# Debye temperature, Poisson's ratio and shear modulus across crystals of three elements

Below are the Debye temperature, Poisson's ratio and shear modulus of 13 crystals of three elements, each calculated with PBEsol using the unnamed plane-wave code.

```
crystal,structure,elastic Debye temperature (K),Poisson's ratio,shear modulus (GPa)
Cd2TeSe,P3m1,166,0.36,14.00
AuSnSb,Pmn2_1,182,0.36,24.21
Gd3GaO6,Cm,259,0.29,26.12
CaSiF6,Fm-3m,452,0.32,28.09
La4Se3S,Pm-3m,270,0.30,37.69
ScIrSb,P-62m,287,0.34,55.12
Sc2GeO5,C2/c,570,0.31,63.36
Ga2Ni9Ge,P-3m1,463,0.32,88.87
PtRhMo2,P4mm,373,0.34,103.17
YInN2,P4/mmm,539,0.23,107.67
Mo6As5P,P-62m,488,0.26,118.55
V2Ir3Ru3,R-3m,488,0.26,186.03
Ta3VC4,Pm-3m,626,0.23,219.35
```

As a rule, the Debye temperature is lower where the Poisson's ratio is higher, with some exceptions. I note an exception in CaSiF6 and Gd3GaO6. The Poisson's ratio is 0.32 for CaSiF6 and 0.29 for Gd3GaO6, and the Debye temperature is 452 K and 259 K, so the Debye temperature of CaSiF6 is higher.